## Volume per atom and density for a set of elemental crystals

All values in the table below are results of calculations with LDA in the unnamed code. They give the volume per atom and density of 12 elemental crystals.

| crystal | structure | volume per atom (Å³) | density (g/cm³) |
|---|---|---|---|
| Ca | fcc | 38.0 | 1.75 |
| I | Pm-3m | 37.4 | 5.64 |
| Na | I4/mmm | 33.3 | 1.15 |
| Sc | I4/mmm | 24.2 | 3.09 |
| Se | Pm-3m | 21.3 | 6.15 |
| Ta | P6_3/mmc | 17.7 | 16.96 |
| Si | Ia-3 | 17.7 | 2.63 |
| Ta | P1 | 17.7 | 17.00 |
| Re | bcc | 14.5 | 21.37 |
| V | Fddd | 12.7 | 6.66 |
| Cr | bcc | 10.8 | 7.96 |
| Fe | P6_3/mmc | 9.6 | 9.66 |

The volume per atom and the density tend to move in opposite directions across the table. An exception is Ta (P6_3/mmc) compared with V. Although Ta (P6_3/mmc) has the larger volume per atom, 17.7 Å³ against 12.7 Å³, its density of 16.96 g/cm³ is higher than the 6.66 g/cm³ of V. Although Ta (P6_3/mmc) has the larger volume per atom, it is the denser of the two, because its mean atomic mass, 180.95 u, exceeds that of V, 50.94 u. Density being mean atomic mass divided by volume per atom, this accounts for the difference completely. The volume per atom ranges from 9.6 Å³ for Fe to 38.0 Å³ for Ca.